## Crystals that contain cadmium: mean nearest-neighbour distance and band gap

Below you'll find the mean nearest-neighbour distance and band gap of 9 crystals that contain cadmium. Everything was calculated in SIESTA at the PBE+U level.

| crystal | structure | mean nearest-neighbour distance (Å) | band gap (eV) |
|---|---|---|---|
| CsCdF3 | cubic perovskite | 2.4449 | 3.3 |
| CdO | rock salt | 2.3884 | 0.0 |
| CdNiO2 | R-3m | 2.2112 | 0.5 |
| MgTi2CdO6 | R3 | 1.9667 | 3.1 |
| VCdBiO6 | P-1 | 1.9375 | 0.5 |
| TaVCdO6 | P-1 | 1.8608 | 2.5 |
| VCdAsO6 | P-1 | 1.8390 | 1.6 |
| CdSeO4 | Cmcm | 1.8204 | 1.4 |
| CdCO3 | R-3c | 1.5110 | 2.7 |

The range of mean nearest-neighbour distance runs from 1.5110 Å for CdCO3 up to 2.4449 Å for CsCdF3. If you try to line up mean nearest-neighbour distance against band gap here, no pattern really shows up. MgTi2CdO6 and VCdBiO6 show that matching mean nearest-neighbour distance doesn't mean matching band gap: 1.9667 Å and 1.9375 Å for mean nearest-neighbour distance, but 3.1 eV and 0.5 eV for band gap.